## Calculated density and mean nearest-neighbour distance of crystals with the cubic perovskite structure

For 16 crystals with the cubic perovskite structure, we calculated density and mean nearest-neighbour distance with PET-OMat-S, using UPET. The results are given in the following table. Only the mean atomic mass is not a calculated quantity here. It is fixed by the formula.

| crystal | density (g/cm³) | mean nearest-neighbour distance (Å) | mean atomic mass (u) |
|---|---|---|---|
| TiClF3 | 3.6 | 2.1677 | 28.1 |
| CsCdCl3 | 3.9 | 2.8862 | 70.3 |
| CaMnO3 | 4.3 | 2.0561 | 28.6 |
| SrInH3 | 4.4 | 2.3010 | 41.1 |
| RbCuF3 | 4.8 | 2.2409 | 41.2 |
| MgSnO3 | 4.9 | 2.1799 | 38.2 |
| SrVO3 | 5.2 | 2.1167 | 37.3 |
| SrSiO3 | 5.4 | 2.0003 | 32.7 |
| SrNbO3 | 5.5 | 2.2140 | 45.7 |
| CdTiO3 | 5.9 | 2.1052 | 41.7 |
| GeSnO3 | 5.9 | 2.1970 | 47.9 |
| ScFeTe3 | 6.0 | 2.7710 | 96.7 |
| CsHgF3 | 6.4 | 2.5301 | 78.1 |
| SrTaO3 | 7.8 | 2.2016 | 63.3 |
| LaLuO3 | 8.0 | 2.2858 | 72.4 |
| RuBiO3 | 9.5 | 2.1530 | 71.6 |

- At the upper end of the mean nearest-neighbour distance column stands CsCdCl3 with 2.8862 Å. At the lower end stands SrSiO3 with 2.0003 Å.
- There is a general tendency for the mean atomic mass to be higher in crystals whose mean nearest-neighbour distance is larger.
- Not every pair follows the rule. For SrInH3 the mean nearest-neighbour distance is 2.3010 Å and for RuBiO3 it is 2.1530 Å, yet the mean atomic mass of SrInH3 (41.1 u) is lower than that of RuBiO3 (71.6 u).
- The mean nearest-neighbour distance is almost equal for SrInH3 (2.3010 Å) and LaLuO3 (2.2858 Å), whereas the mean atomic mass is 41.1 u for the former and 72.4 u for the latter.
- For SrVO3 2.1167 Å, SrNbO3 2.2140 Å, SrTaO3 2.2016 Å, where a single element is exchanged for heavier members of its group, the mean nearest-neighbour distance shows no steady trend.